## Calculated Fermi velocity and formation energy for crystals that contain carbon

I calculated the Fermi velocity and formation energy for 11 crystals that contain carbon with PBEsol, using Quantum ESPRESSO, and put the results in the table below.

| crystal | mean Fermi velocity (×10⁵ m/s) | formation energy (eV/atom) |
|---|---|---|
| HfNbC2 (P-6m2) | 4.6 | -0.696 |
| NbCrCN (R3m) | 3.4 | -0.583 |
| NbVC2 (R-3m) | 4.9 | -0.543 |
| RuWC2 (P3m1) | 3.0 | 0.596 |
| TiNbC2 (R-3m) | 6.2 | -0.812 |
| SnC (WC type) | 8.1 | 1.560 |
| HfTaC2 (R-3m) | 7.5 | -0.896 |
| CuSiC (half-Heusler) | 6.2 | 1.341 |
| CoSiC (half-Heusler) | 5.2 | 0.764 |
| BaGeCO (R3m) | 1.5 | 0.292 |
| TiVCN (R3m) | 4.4 | -1.184 |

At the top end for Fermi velocity is SnC with 8.1 ×10⁵ m/s. At the bottom is BaGeCO with 1.5 ×10⁵ m/s. In this set, knowing the formation energy doesn't tell you much about the Fermi velocity.